Below you will find 8 crystals of space group P3m1, each with its net spin moment per atom, density and volume per atom. These numbers were calculated, not measured: the method is PBE+D3(BJ), and the program is GPAW.

| crystal | net moment per atom (μB) | density (g/cm³) | volume per atom (Å³) |
|---|---|---|---|
| NbReTe2Se2 | 0.02 | 8.639 | 22.2 |
| NbReW2S8 | 0.04 | 7.125 | 17.5 |
| ReWSe3S | 0.06 | 9.435 | 18.7 |
| Re2W2Se3S5 | 0.07 | 8.627 | 18.2 |
| Re2W2TeSe7 | 0.07 | 9.731 | 20.2 |
| VSn2Se3S3 | 0.12 | 5.225 | 21.9 |
| VMoSe3S | 0.15 | 6.120 | 18.8 |
| NbV3Se4S4 | 0.22 | 5.180 | 18.4 |

The density runs from 5.180 g/cm³ for NbV3Se4S4 up to 9.731 g/cm³ for Re2W2TeSe7. As a general tendency, the density is lower where the net spin moment per atom is larger. Here is one case that does not fit: the net spin moment per atom is 0.07 μB for Re2W2TeSe7 and 0.04 μB for NbReW2S8, while the density is 9.731 g/cm³ for Re2W2TeSe7 and 7.125 g/cm³ for NbReW2S8, so Re2W2TeSe7 has the higher density of the two. On average, the density is 8.711 g/cm³ for the 5 crystals that contain rhenium and 5.508 g/cm³ for the remaining ones.